Using PBE in VASP, I worked out the maximum gap near the Fermi level and maximum shift of a host atom for 17 point defects in crystals that contain magnesium, and these calculated values make up the table below.

```json
[
  {"crystal": "Mg4SiGeO8", "crystal structure": "P3m1", "defect": "O interstitial, cell of 29 atoms", "max. gap near the Fermi level (eV)": 3.056, "max. shift of a host atom (Å)": 0.871},
  {"crystal": "MgZn4O5", "crystal structure": "Cm", "defect": "O interstitial, cell of 31 atoms", "max. gap near the Fermi level (eV)": 1.127, "max. shift of a host atom (Å)": 0.786},
  {"crystal": "MgTe", "crystal structure": "wurtzite", "defect": "Te vacancy, −0.5% biaxial strain in the (0001) plane, cell of 35 atoms", "max. gap near the Fermi level (eV)": 1.543, "max. shift of a host atom (Å)": 0.482},
  {"crystal": "Mg2As2O7", "crystal structure": "C2/m", "defect": "H interstitial, cell of 34 atoms", "max. gap near the Fermi level (eV)": 1.326, "max. shift of a host atom (Å)": 0.399},
  {"crystal": "Mg2ZnS3", "crystal structure": "Immm", "defect": "Zn-on-S antisite (site 2 of 2), cell of 30 atoms", "max. gap near the Fermi level (eV)": 1.279, "max. shift of a host atom (Å)": 0.372},
  {"crystal": "BaMg2Bi2", "crystal structure": "P-3m1", "defect": "Bi vacancy, +1.5% biaxial strain in the (0001) plane, cell of 29 atoms", "max. gap near the Fermi level (eV)": 0.659, "max. shift of a host atom (Å)": 0.349},
  {"crystal": "MgZn3O4", "crystal structure": "P3m1", "defect": "O vacancy (site 2 of 4), cell of 31 atoms", "max. gap near the Fermi level (eV)": 0.898, "max. shift of a host atom (Å)": 0.301},
  {"crystal": "Mg2SeS", "crystal structure": "R3m", "defect": "Mg vacancy (next to 1 S and 3 Se), cell of 31 atoms", "max. gap near the Fermi level (eV)": 1.969, "max. shift of a host atom (Å)": 0.259},
  {"crystal": "Mg2SiGeO6", "crystal structure": "R3", "defect": "O vacancy (site 1 of 2), cell of 39 atoms", "max. gap near the Fermi level (eV)": 2.766, "max. shift of a host atom (Å)": 0.243},
  {"crystal": "MgZnRh4O8", "crystal structure": "F-43m", "defect": "Rh vacancy, cell of 27 atoms", "max. gap near the Fermi level (eV)": 0.329, "max. shift of a host atom (Å)": 0.237},
  {"crystal": "MgScGaO4", "crystal structure": "R3m", "defect": "O vacancy (next to 1 Mg and 3 Sc), cell of 27 atoms", "max. gap near the Fermi level (eV)": 2.060, "max. shift of a host atom (Å)": 0.233},
  {"crystal": "Mg3CdTe4", "crystal structure": "P-43m", "defect": "Cd interstitial, cell of 33 atoms", "max. gap near the Fermi level (eV)": 0.851, "max. shift of a host atom (Å)": 0.225},
  {"crystal": "SrMg2As2", "crystal structure": "P-3m1", "defect": "As vacancy, −3% biaxial strain in the (0001) plane, cell of 29 atoms", "max. gap near the Fermi level (eV)": 1.181, "max. shift of a host atom (Å)": 0.203},
  {"crystal": "MgNiO2", "crystal structure": "R-3m", "defect": "Ni vacancy, cell of 27 atoms", "max. gap near the Fermi level (eV)": 0.846, "max. shift of a host atom (Å)": 0.163},
  {"crystal": "MgZnCd2Te4", "crystal structure": "I-4", "defect": "Cd-on-Zn antisite, cell of 32 atoms", "max. gap near the Fermi level (eV)": 1.115, "max. shift of a host atom (Å)": 0.148},
  {"crystal": "MgSiN2", "crystal structure": "Pna2_1", "defect": "N vacancy (site 2 of 2), cell of 31 atoms", "max. gap near the Fermi level (eV)": 2.007, "max. shift of a host atom (Å)": 0.118},
  {"crystal": "MgCdSn2O6", "crystal structure": "R3", "defect": "Mg-on-Sn antisite (site 1 of 2), cell of 40 atoms", "max. gap near the Fermi level (eV)": 1.562, "max. shift of a host atom (Å)": 0.103}
]
```

No clear trend links the maximum shift of a host atom to the maximum gap near the Fermi level in this set of results. Averaged over the 3 crystals that contain silicon, the maximum gap near the Fermi level is 2.610 eV, compared with 1.196 eV for the rest. The O interstitial in MgZn4O5 (maximum gap near the Fermi level 1.127 eV) and the Cd-on-Zn antisite in MgZnCd2Te4 (maximum gap near the Fermi level 1.115 eV) are nearly identical in maximum gap near the Fermi level but not in maximum shift of a host atom, which is 0.786 Å and 0.148 Å respectively.